Record of Young's modulus, lattice parameter a and elastic constant C44 for crystals of space group P-4m2

Runs in LAMMPS 22 Jul 2025 with EAM gave the Young's modulus, lattice parameter a and elastic constant C44 of the 18 crystals of space group P-4m2 listed in the table.

```
crystal     Young's modulus (GPa)  a (Å)  C44 (GPa)
Mg3Au8Pd                     88.2  5.383      38.52
TaW7                        323.5  5.136      99.90
TiFeNi3Pt3                  145.4  3.826      92.75
Co3Pt3Mo2                   150.4  3.814     100.50
AlFeCu3Pd3                  102.0  3.810      60.71
Fe3Pd3Pt2                   162.2  3.789      91.64
Co3Pd3PtW                   134.1  3.777      96.10
AlFeCo3Pd3                  135.9  3.776      77.23
Fe3Co2Pt7                   186.7  3.756      95.38
Fe2Co3Pd3                   147.2  3.715      85.08
Fe2Co3Pt3                   149.6  3.684      88.69
Fe2Ni3Pt3                   145.9  3.659      85.82
Fe4Ni7Pt5                   149.1  3.627      90.81
FeCo3Ni3Pd                  157.1  3.612      96.78
Fe2Co3Cu3                   132.4  3.599      90.00
Co3Ni3Pt2                   165.0  3.599      93.60
Co3Ni3Cu2                   189.0  3.552     108.63
Fe2Co3Ni3                   160.7  3.549     107.29
```

Crystals with a higher elastic constant C44 mostly had a higher Young's modulus as well. Co3Pd3PtW and Fe2Co3Pt3 were one exception. Although Co3Pd3PtW had the higher elastic constant C44 (96.10 GPa, against 88.69 GPa for Fe2Co3Pt3), its Young's modulus of 134.1 GPa was lower than the 149.6 GPa of Fe2Co3Pt3.

The series Fe2Co3Ni3 107.29 GPa, Fe2Co3Pd3 85.08 GPa, Fe2Co3Pt3 88.69 GPa showed no steady rise or fall of the elastic constant C44 down the group. Mean elastic constant C44: 78.01 GPa for the 7 crystals that contain palladium, 95.76 GPa for the others. Similar elastic constant C44 did not mean similar Young's modulus here. For TaW7 and Co3Pt3Mo2 the elastic constant C44 was 99.90 GPa and 100.50 GPa, while the Young's modulus was 323.5 GPa and 150.4 GPa.